For 6 films that contain oxygen, the ionisation energy, band gap and electron affinity were calculated with HSE06+D3(BJ)-ATM using the unnamed plane-wave code, and the results are collected in the table below. The crystal structures were relaxed beforehand with PBE.

```
crystal          crystal structure    film  ionisation energy (eV)  band gap (eV)  electron affinity (eV)
TiO2(001)                   P2_1/c   7.5 Å                   8.729            4.4                    4.29
LiLaTiO4(100)               P4/nmm   9.4 Å                   5.834            3.8                    2.02
SnSiO4(100)                P-42_1m   6.8 Å                   8.959            3.8                    5.21
Mg3ZnO4(11-20)                R-3m   7.6 Å                   5.487            2.7                    2.75
InGaZnO4(11-20)                R3m   5.0 Å                   6.771            2.6                    4.21
LaAgSO(100)                 P4/nmm  16.4 Å                   4.513            2.0                    2.47
```

Of the crystals listed, SnSiO4(100) has the largest electron affinity (5.21 eV) and LiLaTiO4(100) the smallest (2.02 eV). On the whole, the ionisation energy tends to rise with the electron affinity. Compare Mg3ZnO4(11-20) with LiLaTiO4(100): the former has the larger electron affinity, at 2.75 eV against 2.02 eV, but its ionisation energy of 5.487 eV is lower than the 5.834 eV of LiLaTiO4(100). A near-identical electron affinity, 4.29 eV for TiO2(001) and 4.21 eV for InGaZnO4(11-20), does not bring a similar ionisation energy. The values are 8.729 eV and 6.771 eV.